# Comparing volume per atom, Debye temperature, minimum optical phonon frequency and longitudinal speed of sound across crystals of three elements

Here we look at 19 crystals of three elements. For each one the table gives volume per atom, Debye temperature, minimum optical phonon frequency and longitudinal speed of sound, calculated with PET-OMat-S+D3(BJ) using UPET 0.3.1.

| crystal | structure | volume per atom (Å³) | elastic Debye temperature (K) | min. optical phonon at Γ (cm⁻¹) | longitudinal speed of sound (km/s) |
|---|---|---|---|---|---|
| TiBrCl | P4/nmm | 21.739 | 350.5 | 35.18 | 4.99 |
| In3BiS6 | P2_1/m | 22.864 | 229.0 | 30.90 | 3.54 |
| LaClO | P4/nmm | 19.232 | 314.6 | 112.05 | 4.74 |
| BiSb3Te6 | Pm | 32.446 | 158.3 | 36.56 | 2.73 |
| NbRuAs | half-Heusler | 17.266 | 353.7 | 201.26 | 5.61 |
| AlInBi2 | P-4m2 | 35.307 | 162.8 | 22.90 | 3.05 |
| ZnHg2Se3 | I-4m2 | 27.070 | 169.7 | 19.01 | 3.21 |
| Zn5Te3Se2 | I-4m2 | 25.932 | 230.6 | 40.93 | 3.89 |
| MgMnTe2 | Pmn2_1 | 31.805 | 160.0 | 29.18 | 3.49 |
| TaNbN2 | C2 | 10.802 | 663.3 | 165.36 | 7.51 |
| HfVO4 | P2_1 | 10.403 | 554.5 | 137.03 | 6.42 |
| LaLuO3 | P-6m2 | 19.711 | 289.6 | 74.51 | 5.00 |
| MgZnSe2 | P3m1 | 24.285 | 246.3 | 49.74 | 4.37 |
| CrAsO4 | Cmcm | 11.463 | 548.4 | 141.07 | 6.46 |
| LuVS4 | I4_1/amd | 22.518 | 270.9 | −47.15 | 4.72 |
| LuTaO4 | R-3m | 10.873 | 497.5 | 38.83 | 6.10 |
| Hg6TeS5 | P31m | 27.360 | 139.2 | 16.12 | 2.98 |
| Al4AsP3 | R3m | 20.851 | 485.8 | 64.28 | 7.23 |
| BeMoO4 | F-43m | 19.772 | 425.2 | 14.55 | 7.04 |

The minimum optical phonon frequency is highest for NbRuAs (201.26 cm⁻¹) and lowest for LuVS4 (−47.15 cm⁻¹). The volume per atom and the minimum optical phonon frequency tend to move in opposite directions. A crystal with a larger volume per atom usually has a lower minimum optical phonon frequency.

Not every pair fits. Compare BiSb3Te6 (volume per atom 32.446 Å³, minimum optical phonon frequency 36.56 cm⁻¹) with LuVS4 (volume per atom 22.518 Å³, minimum optical phonon frequency −47.15 cm⁻¹). The volume per atom is larger for BiSb3Te6, and yet the minimum optical phonon frequency is higher. Likewise, compare Zn5Te3Se2 with BeMoO4. The volume per atom is larger for Zn5Te3Se2, at 25.932 Å³ rather than 19.772 Å³. The minimum optical phonon frequency does not follow this order. It is higher for Zn5Te3Se2, 40.93 cm⁻¹ against 14.55 cm⁻¹. Compare TaNbN2 with LuTaO4. With a volume per atom of 10.802 Å³ and 10.873 Å³, the two are close. With a minimum optical phonon frequency of 165.36 cm⁻¹ and 38.83 cm⁻¹, they are not. Look for negative numbers among the phonon frequencies. They stand for imaginary frequencies, which mean that this form of the structure is not stable.